## Worked example: substitution energy, distance to the site's neighbours, density of states near the Fermi level and change in volume per atom of point defects in crystals that contain aluminium

The table below lists the substitution energy, distance to the site's neighbours, density of states near the Fermi level and change in volume per atom of 14 point defects in crystals that contain aluminium, all calculated with PBEsol in VASP.

| crystal | crystal structure | defect | substitution energy (eV) | mean distance to neighbours (Å) | DOS within 0.4 eV of the Fermi level (states/eV per atom) | change in volume (%) |
|---|---|---|---|---|---|---|
| NbAlWC | P6_3mc | Pb-doped, cell of 32 atoms | 1.861 | 2.97 | 0.5 | 1.77 |
| LuAl2 | cubic Laves | Sr-doped, cell of 24 atoms | 1.128 | 3.30 | 0.5 | 2.34 |
| AlIn3PN3 | P3m1 | Sn-doped, cell of 32 atoms | 0.709 | 2.11 | 0.1 | 0.21 |
| Al2NiO4 | spinel | Sb-doped, cell of 28 atoms | 0.659 | 2.10 | 0.3 | 4.84 |
| AlRu | P4/mmm | Ga-doped, −2.4% biaxial strain in the (001) plane, cell of 32 atoms | 0.613 | 2.55 | 0.7 | 0.06 |
| AlAg | Pm | Si-doped, cell of 32 atoms | 0.478 | 2.83 | 0.3 | −0.19 |
| Sc2Al | P6_3/mmc | Zn-doped, cell of 36 atoms | 0.304 | 3.05 | 1.1 | −0.28 |
| TiTaAl2 | Pmmm | Mo-doped, cell of 32 atoms | 0.141 | 2.81 | 0.7 | −0.59 |
| AlPt3 | P4/mbm | Pd-doped, cell of 32 atoms | 0.067 | 2.72 | 0.5 | −0.10 |
| Al4NiRu | R-3m | Co-doped, cell of 24 atoms | −0.063 | 2.43 | 0.5 | −1.46 |
| Al7Co | P2/m | Cu-doped, cell of 32 atoms | −0.194 | 2.78 | 0.5 | −1.14 |
| V2AlC | P6_3/mmc | Si-doped, cell of 32 atoms | −0.246 | 2.77 | 0.5 | −0.98 |
| VAlC2 | P3m1 | Ti-doped, +2% biaxial strain in the (0001) plane, cell of 32 atoms | −0.537 | 2.08 | 0.3 | 0.62 |
| TiAl2Mo3C2 | P3m1 | N-doped, cell of 32 atoms | −1.248 | 2.08 | 0.5 | −0.31 |

The highest substitution energy in the table belongs to Pb-doped NbAlWC (1.861 eV). The lowest belongs to N-doped TiAl2Mo3C2 (−1.248 eV). Comparing the columns, crystals with a larger change in volume per atom mostly have a higher substitution energy as well. An exception appears with Ti-doped VAlC2 and Zn-doped Sc2Al. Although Ti-doped VAlC2 has the larger change in volume per atom (0.62 % against −0.28 %), its substitution energy of −0.537 eV is lower than the 0.304 eV of Zn-doped Sc2Al. The defect energies are for neutral defects, with atoms exchanged with the pure elements.